For 14 ruthenium vacancies, the table reports the defect formation energy, maximum shift of a host atom and outward shift of the neighbours as calculated with PBE in VASP 6.6.1.

| crystal | crystal structure | defect | defect formation energy (eV) | max. shift of a host atom (Å) | mean outward shift of neighbours (Å) |
|---|---|---|---|---|---|
| PdRuSi4 | R-3m | Ru vacancy, cell of 23 atoms | 1.641 | 1.4 | -0.19 |
| RuP2 | Pnnm | Ru vacancy, cell of 23 atoms | 4.307 | 0.2 | -0.08 |
| Ru4Si3Ge | R3 | Ru vacancy (next to 1 Ge, 6 Ru and 6 Si), cell of 31 atoms | 1.482 | 0.2 | -0.06 |
| RuSb2 | Pnnm | Ru vacancy, cell of 23 atoms | 1.766 | 0.1 | -0.05 |
| NbAlRu2 | P4/mmm | Ru vacancy, cell of 31 atoms | 2.245 | 0.1 | -0.04 |
| Pt2Ru | Immm | Ru vacancy, cell of 26 atoms | 0.707 | 0.1 | -0.02 |
| ScRuP | P-62m | Ru vacancy, cell of 26 atoms | 1.246 | 0.1 | -0.01 |
| IrRu | P4/mmm | Ru vacancy, cell of 31 atoms | 2.131 | 0.0 | -0.01 |
| Ru5Si3 | Pbam | Ru vacancy (next to 8 Ru and 6 Si), cell of 31 atoms | 1.252 | 0.2 | -0.01 |
| RuMo | WC type | Ru vacancy, cell of 35 atoms | 2.866 | 0.1 | -0.01 |
| Ru | hcp | Ru vacancy, cell of 35 atoms | 2.778 | 0.0 | 0.00 |
| RuP4 | P-1 | Ru vacancy (site 1 of 2), cell of 29 atoms | 1.947 | 0.1 | 0.01 |
| RuO2 | P4_2/mnm | Ru vacancy, cell of 23 atoms | 2.618 | 0.2 | 0.20 |
| SrRuO3 | Cmcm | Ru vacancy, cell of 29 atoms | 2.223 | 0.4 | 0.27 |

The Ru vacancy in SrRuO3 shows the largest outward shift of the neighbours in the table, at 0.27 Å, while the Ru vacancy in PdRuSi4 shows the smallest outward shift of the neighbours, at -0.19 Å. The table reveals no clear link between the maximum shift of a host atom and the outward shift of the neighbours. The mean outward shift of the neighbours is -0.09 Å for the 3 crystals that contain silicon and 0.02 Å for all other entries. The defects are neutral, and their energies refer to atoms exchanged with the pure elements.